## Overview of band gap, electron affinity and ionisation energy in films with (11-20) faces

For 13 films with (11-20) faces, the table gives the band gap, electron affinity and ionisation energy calculated with r2SCAN+D3(BJ) in GPAW. Relaxation of the structures had been done with PBE in advance.

\begin{tabular}{lrrrrr}
\hline
crystal & crystal structure & film & band gap (eV) & electron affinity (eV) & ionisation energy (eV) \\
\hline
AlH3(11-20) & R-3c & 4.5 Å & 3.564 & 3.17 & 6.74 \\
LiGaSe2(11-20) & R3m & 4.1 Å & 3.019 & 3.54 & 6.56 \\
Ga2S3(11-20) & R-3c & 6.2 Å & 1.554 & 4.91 & 6.46 \\
Cd2AsCl(11-20) & P3m1 & 4.5 Å & 2.101 & 3.61 & 5.71 \\
ZnCdTe2(11-20) & R3m & 9.0 Å & 1.949 & 3.62 & 5.57 \\
InN(11-20) & wurtzite & 9.0 Å & 0.557 & 4.94 & 5.49 \\
GaAlAs2(11-20) & – & 10 Å, As at the surface & 1.149 & 4.29 & 5.44 \\
AlGaSbAs(11-20) & P3m1 & 8.5 Å & 1.437 & 3.89 & 5.32 \\
SiC(11-20) & wurtzite & 9.3 Å, H-capped & 3.280 & 2.00 & 5.28 \\
GaIn2As3(11-20) & P3m1 & 6.4 Å & 0.745 & 4.46 & 5.20 \\
Al2CS(11-20) & R3m & 10.4 Å & 1.239 & 3.66 & 4.90 \\
Ga4BiSbP2(11-20) & – & 8 Å, Bi at the surface & 1.202 & 3.66 & 4.86 \\
Al5Ga5Sb4As6(11-20) & – & 10 Å, Sb at the surface & 0.647 & 4.21 & 4.86 \\
\hline
\end{tabular}

The largest electron affinity in the table belongs to InN(11-20) (4.94 eV), the smallest to SiC(11-20) (2.00 eV). As a rule, a larger electron affinity goes with a smaller band gap in this table, though not in every case. One exception is Ga2S3(11-20): its electron affinity is larger than that of Ga4BiSbP2(11-20) (4.91 eV against 3.66 eV), yet its band gap is larger (1.554 eV against 1.202 eV).